**Bulk modulus and volume per atom of crystals with the cubic Laves structure**

I calculated the bulk modulus and volume per atom of 6 crystals with the cubic Laves structure with LDA in VASP, and the results are in the table below. Unlike the other columns, the mean atomic mass was not calculated but taken from the formula.

```
crystal  bulk modulus (GPa)  volume per atom (Å³)  mean atomic mass (u)
YNi2                  145.8                 14.23                 68.76
YPt2                  197.1                 17.94                159.69
Li2Mg                  24.5                 18.62                 12.73
YAg2                   99.0                 19.84                101.55
Li2Y                   27.6                 21.76                 34.26
CaLi2                  18.0                 25.58                 17.99
```

The smallest volume per atom belongs to YNi2, at 14.23 Å³. The largest belongs to CaLi2, at 25.58 Å³. Looking down the columns, the crystals with the larger volume per atom usually have the lower bulk modulus. YPt2 and YNi2 go against this. The volume per atom of YPt2 is larger (17.94 Å³ against 14.23 Å³), but its bulk modulus is higher than that of YNi2 (197.1 GPa against 145.8 GPa). If you separate the 3 crystals that contain lithium from the others, the mean volume per atom comes to 21.99 Å³ for them and 17.34 Å³ for the rest.